Calculated minimum direct gap and formation energy of crystals of space group R3m

In the table below, 14 crystals of space group R3m are listed together with their minimum direct gap and formation energy, which were calculated with WC using SIESTA.

| crystal | minimum direct gap (eV) | formation energy (eV/atom) |
|---|---|---|
| CdZnS2 | 1.4 | -0.713 |
| HfPbO2F2 | 3.5 | -2.933 |
| Al4GaAsP4 | 1.7 | -0.527 |
| ZrGe2N4 | 0.7 | -0.632 |
| Ge2SnN4 | 0.6 | -0.110 |
| Zn2Cd3Te5 | 0.7 | -0.285 |
| MgCdS2 | 1.9 | -1.044 |
| Ge4SnTe4S | 0.5 | -0.188 |
| Mg2ZnCdO4 | 1.5 | -2.087 |
| AgBiSe2 | 1.3 | -0.017 |
| Mg2Zn3Se2S3 | 1.9 | -0.942 |
| GaIn3P4 | 0.5 | -0.223 |
| B5Sb2P3 | 1.3 | 0.017 |
| Ga2AsP | 0.9 | -0.350 |

A larger minimum direct gap tends to go with a lower formation energy in this table. This does not hold for B5Sb2P3 and GaIn3P4. The minimum direct gap of B5Sb2P3 is larger (1.3 eV against 0.5 eV), but its formation energy is higher (0.017 eV/atom against -0.223 eV/atom). The lowest formation energy is obtained for HfPbO2F2, with -2.933 eV/atom, and the highest for B5Sb2P3, with 0.017 eV/atom.